For 10 crystals of two elements, we calculated the Fermi velocity and mean nearest-neighbour distance with r2SCAN, using VASP 6.6.1, and gathered the results in the table.

| crystal | structure | mean Fermi velocity (×10⁵ m/s) | mean nearest-neighbour distance (Å) |
|---|---|---|---|
| GeSn | P2/c | 11.292 | 2.7422 |
| CuPt | WC type | 8.090 | 2.6598 |
| NbRe | Cmmm | 7.381 | 2.7511 |
| AgMo | WC type | 6.236 | 2.7536 |
| NiN | zinc blende | 5.092 | 1.8549 |
| TaGa | P6_3/mmc | 4.116 | 2.5548 |
| NbAs | WC type | 3.681 | 2.6279 |
| V3Ga | Cmmm | 3.250 | 2.5699 |
| ZrAg | CsCl type | 2.795 | 2.9686 |
| Y2B | R-3m | 1.760 | 2.5946 |

No crystal in the table exceeds the Fermi velocity of GeSn, at 11.292 ×10⁵ m/s, and none falls below that of Y2B, at 1.760 ×10⁵ m/s. Knowing the Fermi velocity of a crystal here tells you little about its mean nearest-neighbour distance.